Below are 9 crystals of space group R3m that contain tellurium. The columns give their band gaps. These values come from MS2 calculations in VASP 6.6.1. The structures used here come from a relaxation with PBEsol. Unlike the other values, the mean atomic mass is not computed. It comes from the formula alone.

| crystal | mean atomic mass (u) | band gap (eV) |
|---|---|---|
| Zn5TeSe2S2 | 67.66 | 0.662 |
| LiGaTeS | 59.08 | 1.712 |
| Mg2TeS | 52.07 | 2.034 |
| SbTe3 | 126.14 | 0.000 |
| Hg5TeSe2S2 | 135.26 | 0.000 |
| InCuTe2 | 108.39 | 0.000 |
| GePb4Te4Se | 149.08 | 0.485 |
| Mg4TeSeS2 | 45.99 | 1.910 |
| InTe3 | 124.40 | 0.000 |

The band gap mostly falls as the mean atomic mass grows. A few crystals may break this pattern. GePb4Te4Se and InCuTe2 go against this tendency. GePb4Te4Se has the higher mean atomic mass, 149.08 u against 108.39 u. Yet its band gap is larger, 0.485 eV against 0.000 eV. Among the crystals here, 5 contain sulfur. For these, the band gap averages 1.264 eV. For all others it averages 0.121 eV.